Table contents: surface energy, minimum direct gap and ionisation energy of 14 films with (010) faces, from LDA calculations performed with VASP 6.6.1.

| crystal | crystal structure | film | surface energy (J/m²) | minimum direct gap (eV) | ionisation energy (eV) |
|---|---|---|---|---|---|
| LiSbSe2(010) | Cm | 8.4 Å | 0.3 | 0.164 | 5.00 |
| ZnCdSb3I(010) | Cc | 15.0 Å | 0.7 | 0.385 | 4.96 |
| GeSnS2(010) | Cm | 5.8 Å | 0.5 | 0.437 | 4.46 |
| SrLiSb(010) | Pnma | 4.7 Å | 0.7 | 0.716 | 3.49 |
| GaAl3As4(010) | Cm | 6.0 Å | 0.8 | 0.913 | 5.61 |
| AlIn2SbAs2(010) | Imm2 | 4.3 Å | 0.6 | 0.948 | 4.93 |
| K2PtS2(010) | Immm | 6.9 Å | 0.5 | 1.614 | 4.12 |
| Ga2S3(010) | Cc | 12.6 Å | 0.6 | 1.876 | 6.56 |
| HfSiO4(010) | Cmmm | 6.5 Å | 1.3 | 2.008 | 7.64 |
| ZrO2(010) | P2_1/c | 10.4 Å | 2.8 | 2.051 | 3.83 |
| Nb2O5(010) | Pmmn | 6.4 Å | 0.9 | 2.708 | 6.02 |
| TiO2(010) | Pnma | 9.2 Å | 0.7 | 3.127 | 7.65 |
| ZrHfO4(010) | Pc | 5.0 Å | 2.0 | 3.549 | 7.54 |
| YTaO4(010) | P2/c | 10.7 Å | 1.0 | 4.273 | 7.90 |

- Crystals with a larger minimum direct gap tend to have a higher surface energy.
- For K2PtS2(010) and ZnCdSb3I(010) the trend does not hold: K2PtS2(010) has the larger minimum direct gap (1.614 eV, 0.385 eV for ZnCdSb3I(010)), and its surface energy of 0.5 J/m² is lower than the 0.7 J/m² of ZnCdSb3I(010).
- The tendency is also broken by Ga2S3(010) relative to GaAl3As4(010): minimum direct gap of 1.876 eV against 0.913 eV, but surface energy of 0.6 J/m² against 0.8 J/m², so the surface energy of Ga2S3(010) is lower despite its larger minimum direct gap.
- Among the listed crystals, surface energy is highest for ZrO2(010) (2.8 J/m²) and lowest for LiSbSe2(010) (0.3 J/m²).
- The 6 crystals that contain oxygen have a mean surface energy of 1.4 J/m², against 0.6 J/m² for the remainder.